### Calculated surface energy and net spin moment per atom of films with (001) faces

Listed here are 7 films with (001) faces together with their surface energy and net spin moment per atom, as calculated in VASP at the PBE level.

\begin{tabular}{lrrrr}
\hline
crystal & crystal structure & film & surface energy (J/m²) & net moment per atom (μB) \\
\hline
NiO(001) & rock salt & 6.3 Å & 0.6 & 0.780 \\
MnS(001) & rock salt & 20.4 Å & 0.3 & 2.282 \\
LiFeO2(001) & I4\_1/amd & 6.3 Å & 0.5 & 1.012 \\
VO2(001) & C2/m & 18.5 Å & 0.4 & 0.333 \\
Sr2VO4(001) & I4/mmm & 6.4 Å & 0.6 & 0.112 \\
MnP(001) & Pnma & 5.9 Å & 2.0 & 1.038 \\
Mn2As(001) & P4/nmm & 12.6 Å & 1.2 & 1.752 \\
\hline
\end{tabular}

The highest surface energy here belongs to MnP(001) (2.0 J/m²), and the lowest to MnS(001) (0.3 J/m²). Within this set, the net spin moment per atom and the surface energy vary largely independently of each other.